Table: minimum direct gap and effective electron mass of crystals that contain tantalum

The following table covers 6 crystals that contain tantalum. It shows their calculated minimum direct gap and effective electron mass, obtained with mBJ in VASP 6.6.1. Before these calculations, each structure had been relaxed with HSE06. The mean atomic mass is not a calculated result. It follows directly from the formula of each crystal.

| crystal | minimum direct gap (eV) | electron mass (mₑ) | mean atomic mass (u) |
|---|---|---|---|
| SrTaNO2 (P4mm) | 2.8 | 0.62 | 62.9 |
| BaTaNO2 (P4mm) | 2.8 | 0.63 | 72.9 |
| CaTaNO2 (P4mm) | 3.5 | 0.72 | 53.4 |
| Ta2O5 (C2/m) | 4.7 | 0.90 | 63.1 |
| Ba2TaAlO6 (Fm-3m) | 4.8 | 1.07 | 57.9 |
| LuScTa2O8 (I-4m2) | 5.0 | 1.56 | 59.2 |

The minimum direct gap and the effective electron mass tend to move together. A crystal with a larger minimum direct gap usually has a larger effective electron mass as well. Of the crystals in the table, 3 contain nitrogen. These have a mean minimum direct gap of 3.0 eV. The other crystals have a mean of 4.8 eV.